Results for crystals that contain lithium, Young's modulus and density of states near the Fermi level

For 12 crystals that contain lithium, Young's modulus and density of states near the Fermi level were computed with r2SCAN, using GPAW, and are collected below.

| crystal | structure | Young's modulus (GPa) | DOS within 0.2 eV of the Fermi level (states/eV per atom) |
|---|---|---|---|
| Li3Ag | Fm-3m | 20.9 | 0.342 |
| LiMg | P4/mmm | 43.4 | 0.385 |
| Li2Zn | P6/mmm | 47.2 | 0.349 |
| LiZn | CsCl type | 47.5 | 0.290 |
| LiCd | Fd-3m | 48.5 | 0.313 |
| LiZn | Fd-3m | 73.6 | 0.292 |
| Li2Pt | P6/mmm | 79.8 | 0.217 |
| LiPd2Sb | Heusler | 83.8 | 0.382 |
| LiAg7 | Fm-3m | 88.8 | 0.279 |
| LiGa2Ni | Heusler | 143.3 | 0.226 |
| LiCrRu2 | Heusler | 220.7 | 0.771 |
| LiRu2W | Heusler | 244.4 | 0.677 |

No clear relation between density of states near the Fermi level and Young's modulus shows up in this table. Looking down the density of states near the Fermi level column, the values run from 0.217 states/eV per atom for Li2Pt to 0.771 states/eV per atom for LiCrRu2.